## Computed density and volume per atom for crystals that contain hafnium

Calculations with PET-OMat-S in UPET were carried out for 8 crystals that contain hafnium. The resulting density and volume per atom are summarized in the table. It should be kept in mind that the mean atomic mass follows from the formula and is not a calculated result.

| crystal | structure | mean atomic mass (u) | density (g/cm³) | volume per atom (Å³) |
|---|---|---|---|---|
| HfTi3O8 | P2/m | 38 | 5.57 | 11.2 |
| HfTi2MoO8 | P422 | 42 | 6.63 | 10.4 |
| Zr2HfTiO8 | P-4m2 | 45 | 6.66 | 11.1 |
| MgHfN2 | I-42d | 58 | 6.71 | 14.3 |
| Zr3HfNbN5 | Imm2 | 62 | 8.65 | 11.8 |
| Zr2HfSe6 | Immm | 93 | 6.49 | 23.7 |
| Hf6FeTeS | P-6 | 143 | 12.33 | 19.3 |
| ZrHfW4 | F-43m | 168 | 14.97 | 18.6 |

- Values of the density range from 5.57 g/cm³ for HfTi3O8 to 14.97 g/cm³ for ZrHfW4.
- Crystals with a higher density tend to have a higher mean atomic mass as well.
- One deviation is seen for Zr2HfTiO8 compared with Zr2HfSe6: the density is higher for Zr2HfTiO8 (6.66 g/cm³) than for Zr2HfSe6 (6.49 g/cm³), whereas the mean atomic mass of Zr2HfTiO8 (45 u) is lower than that of Zr2HfSe6 (93 u).
- In general, the density equals the mean atomic mass over the volume per atom. When these are expressed in u and Å³, multiplication by 1.6605 yields the density in g/cm³.
- Averaged over the 3 crystals that contain oxygen, the density is 6.29 g/cm³. For the other crystals, the average is 9.83 g/cm³.